Ionisation energy, electron affinity and mean nearest-neighbour distance of sheets that contain tin

We calculated the ionisation energy, electron affinity and mean nearest-neighbour distance of 9 sheets that contain tin with rev-vdW-DF2, running the calculations in VASP. The table gathers the results.

| crystal | form | ionisation energy (eV) | electron affinity (eV) | mean nearest-neighbour distance (Å) |
|---|---|---|---|---|
| SnS2 | 2 layers | 6.897 | 5.5 | 2.5923 |
| Sn2AsBr | single layer | 5.295 | 4.7 | 2.7734 |
| Pt2SnS6 | single layer | 6.296 | 4.9 | 2.4154 |
| SnS | 2 layers | 4.612 | 3.5 | 2.6137 |
| NiSnBr6 | single layer | 6.532 | 5.4 | 2.5543 |
| SnF4 | single layer | 10.844 | 6.9 | 1.9673 |
| GeSnO2 | single layer | 5.816 | 4.0 | 2.0145 |
| MnSnCl6 | single layer | 6.568 | 5.4 | 2.4795 |
| SnO2 | single layer | 8.580 | 6.0 | 2.1147 |

Scanning the electron affinity column, you will find the largest value for SnF4, at 6.9 eV, and the smallest for SnS, at 3.5 eV. A crystal with a larger electron affinity will, more often than not, also have a higher ionisation energy. The trend breaks for Sn2AsBr and GeSnO2: Sn2AsBr has a larger electron affinity (4.7 eV, against 4.0 eV for GeSnO2), but the ionisation energy of Sn2AsBr is lower, at 5.295 eV against 5.816 eV.